For 8 crystals that contain sulfur, the mean nearest-neighbour distance and minimum optical phonon frequency were calculated with Stillinger-Weber in LAMMPS. The results are given below.

```
crystal       structure  mean nearest-neighbour distance (Å)  min. optical phonon at Γ (cm⁻¹)
Cd2Hg3Se2S3         R3m                                 2.56                               33
Zn2HgSeS2          P3m1                                 2.41                               60
Zn2Cd2SeS3           Pm                                 2.42                               89
Hg6TeS5            P3m1                                 2.55                               24
Zn3CdSeS3           R3m                                 2.40                              125
ZnCd3HgS5            Cm                                 2.46                               65
Cd4HgS5            Imm2                                 2.53                               66
Zn4Hg2Te4SeS         C2                                 2.55                               51
```

The largest and smallest values of minimum optical phonon frequency are found for Zn3CdSeS3 (125 cm⁻¹) and Hg6TeS5 (24 cm⁻¹) respectively. There is an inverse tendency: where the minimum optical phonon frequency is higher, the mean nearest-neighbour distance is usually smaller. The tendency does not hold for Cd4HgS5 and Zn2HgSeS2. Although Cd4HgS5 has a higher minimum optical phonon frequency (66 cm⁻¹ against 60 cm⁻¹), its mean nearest-neighbour distance is larger (2.53 Å against 2.41 Å). Splitting the table, the 5 crystals that contain zinc give a mean minimum optical phonon frequency of 78 cm⁻¹ and the others a mean of 41 cm⁻¹.